Density of states near the Fermi level and Fermi velocity across crystals that contain nitrogen

Below are calculated values of the density of states near the Fermi level and Fermi velocity for 12 crystals that contain nitrogen. The method throughout was LDA, run in ABINIT 10.8.3. These runs used structures relaxed previously with PBE. The mean atomic mass is not a calculated result. It follows directly from the formula.

| crystal | structure | DOS within 0.2 eV of the Fermi level (states/eV per atom) | mean atomic mass (u) | mean Fermi velocity (×10⁵ m/s) |
|---|---|---|---|---|
| HfN | NiAs type | 0.272 | 96.25 | 5.1 |
| HfN | zinc blende | 0.332 | 96.25 | 7.2 |
| HfN | WC type | 0.782 | 96.25 | 3.4 |
| HfN | rock salt | 0.312 | 96.25 | 10.7 |
| TaNbCN | P3m1 | 0.407 | 74.97 | 4.5 |
| HfNbN2 | P-6m2 | 0.345 | 74.85 | 4.6 |
| CaHfPN | R3m | 0.165 | 65.89 | 5.7 |
| MoN | I4/mmm | 0.475 | 54.98 | 4.7 |
| NbMoN2 | P-6m2 | 0.462 | 54.22 | 3.8 |
| Ni2BrN | P3m1 | 1.011 | 52.82 | 2.2 |
| TiMoCN | P3m1 | 0.886 | 42.46 | 2.6 |
| SrN2 | I4/mmm | 0.519 | 38.54 | 5.0 |

Taken across the table, the crystals with the higher density of states near the Fermi level mostly show the lower Fermi velocity. It does not hold for SrN2 against TaNbCN: density of states near the Fermi level 0.519 states/eV per atom against 0.407 states/eV per atom, but Fermi velocity 5.0 ×10⁵ m/s against 4.5 ×10⁵ m/s, so the Fermi velocity of SrN2 is higher. Another pair that goes against the trend is HfN (zinc blende) and HfN (NiAs type). The density of states near the Fermi level of HfN (zinc blende) is higher (0.332 states/eV per atom vs 0.272 states/eV per atom), but its Fermi velocity of 7.2 ×10⁵ m/s is higher than the 5.1 ×10⁵ m/s of HfN (NiAs type). The highest Fermi velocity in the table belongs to HfN (rock salt) (10.7 ×10⁵ m/s), and the lowest to Ni2BrN (2.2 ×10⁵ m/s).